Comparison of crystals that contain indium by mean nearest-neighbour distance, density and formation energy

The table lists the mean nearest-neighbour distance, density and formation energy of 16 crystals that contain indium, calculated with PET-MAD-S 1.6 in UPET. The mean atomic mass is independent of the calculations, being determined by the formula.

| crystal | structure | mean nearest-neighbour distance (Å) | mean atomic mass (u) | density (g/cm³) | formation energy (eV/atom) |
|---|---|---|---|---|---|
| Sc3Al2InN6 | C2 | 2.123 | 32.31 | 5.11 | -1.506 |
| ScInN2 | Pm | 2.259 | 46.95 | 6.54 | -1.073 |
| Al4Ga3InN8 | Pm | 1.914 | 34.00 | 4.96 | -1.057 |
| Zr2InC | P6_3/mmc | 2.526 | 77.32 | 6.94 | -0.858 |
| Y2AlIn3N6 | Cm | 2.172 | 52.77 | 6.84 | -0.780 |
| In3Pt2Sn | R3m | 2.766 | 142.22 | 10.74 | -0.593 |
| BaIn4 | I4/mmm | 3.074 | 119.32 | 6.59 | -0.529 |
| AlGa3In2P6 | P3m1 | 2.393 | 54.30 | 4.09 | -0.469 |
| GaIn4P5 | R3m | 2.493 | 68.39 | 4.61 | -0.382 |
| In7As6P | R3 | 2.612 | 91.73 | 5.44 | -0.378 |
| In2Ag2Te3Se | Amm2 | 2.703 | 113.39 | 5.77 | -0.347 |
| InBSbN | R3m | 1.884 | 65.35 | 6.25 | 0.006 |
| In4SbN3 | Pmm2 | 2.259 | 77.88 | 6.81 | 0.062 |
| InTlBi2 | P4/mmm | 3.274 | 184.29 | 9.88 | 0.063 |
| In3Cu | P6_3/mmc | 2.792 | 102.00 | 7.53 | 0.155 |
| LiIn2TlC2 | P-6m2 | 2.235 | 77.50 | 6.98 | 0.315 |

The mean nearest-neighbour distance ranges from 1.884 Å for InBSbN to 3.274 Å for InTlBi2. Ordered by mean atomic mass, the crystals fall roughly into the same order of mean nearest-neighbour distance. InBSbN is an exception: its mean atomic mass is higher than that of ScInN2 (65.35 u against 46.95 u), yet its mean nearest-neighbour distance is smaller (1.884 Å against 2.259 Å).